## Calculated density of states near the Fermi level, surface energy and work function of films that contain platinum

Each of the 11 films that contain platinum below is given with its density of states near the Fermi level, surface energy and work function. These were calculated with PBEsol in SIESTA 5.4.2.

```
crystal        crystal structure    film  DOS within 0.2 eV of the Fermi level (states/eV per atom)  surface energy (J/m²)  work function (eV)
Zr2CuPt(110)              P4/mmm   7.0 Å                                                       1.17                    2.0                3.44
HfPtGe2(010)              Pmn2_1  11.5 Å                                                       0.53                    1.5                3.63
ZrPt(001)                   Cmcm  12.8 Å                                                       0.70                    2.3                3.70
HgPtSn(110)         half-Heusler  11.3 Å                                                       0.50                    1.0                4.33
PtSn(11-20)            NiAs type   4.1 Å                                                       0.52                    1.2                4.54
VNiPt(001)                  C2/c   4.3 Å                                                       0.88                    2.5                4.73
Ag3Pt(111)            Cu3Au type   9.3 Å                                                       0.28                    1.3                4.93
Pd3Pt2(001)                 Immm  13.9 Å                                                       1.96                    2.1                4.94
CdPt3(111)            Cu3Au type   4.6 Å                                                       1.16                    1.8                5.06
PtTeSe(11-20)               P3m1   7.8 Å                                                       0.68                    1.0                5.10
ZnPt3(111)            Cu3Au type   6.7 Å                                                       0.98                    2.0                5.33
```

In general, the higher the surface energy, the higher the density of states near the Fermi level. An exception is ZrPt(001). It has a higher surface energy than CdPt3(111) (2.3 J/m² and 1.8 J/m²), yet a lower density of states near the Fermi level (0.70 states/eV per atom and 1.16 states/eV per atom).